The table holds calculated density of states near the Fermi level and work function for 12 films with (100) faces. The method was PBE, and the program was VASP. The atomic positions and cells had already been relaxed with PBEsol.

| crystal | crystal structure | film | DOS within 0.2 eV of the Fermi level (states/eV per atom) | work function (eV) |
|---|---|---|---|---|
| TaMo(100) | Cmmm | 8.0 Å | 1.104 | 3.896 |
| MoSiGe(100) | I4mm | 8.1 Å | 0.631 | 4.722 |
| NaAlGe(100) | P4/nmm | 6.2 Å | 0.297 | 3.668 |
| ZrTiSi2(100) | Pmn2_1 | 3.7 Å | 0.730 | 4.021 |
| NbPd3(100) | I4/mmm | 3.9 Å | 1.177 | 4.830 |
| CuAuBi(100) | P4/nmm | 10.5 Å | 0.366 | 4.449 |
| TaNbAsP(100) | Imm2 | 6.7 Å | 0.503 | 4.737 |
| CoAgSn2(100) | Pmn2_1 | 7.8 Å | 0.720 | 4.008 |
| TiSi2(100) | Fddd | 4.8 Å | 0.631 | 3.904 |
| AuSn2(100) | Pbca | 6.9 Å | 0.477 | 4.073 |
| TiAl3(100) | I4/mmm | 3.8 Å | 1.073 | 4.252 |
| GaNi2Sb(100) | Pmn2_1 | 5.5 Å | 0.663 | 4.643 |

NbPd3(100) has the highest density of states near the Fermi level in the table, 1.177 states/eV per atom. The lowest density of states near the Fermi level belongs to NaAlGe(100), with 0.297 states/eV per atom. In this table, knowing the work function does not tell us much about the density of states near the Fermi level. The work function of TaMo(100) is 3.896 eV, close to the 3.904 eV of TiSi2(100). The density of states near the Fermi level, however, is 1.104 states/eV per atom for TaMo(100) and 0.631 states/eV per atom for TiSi2(100).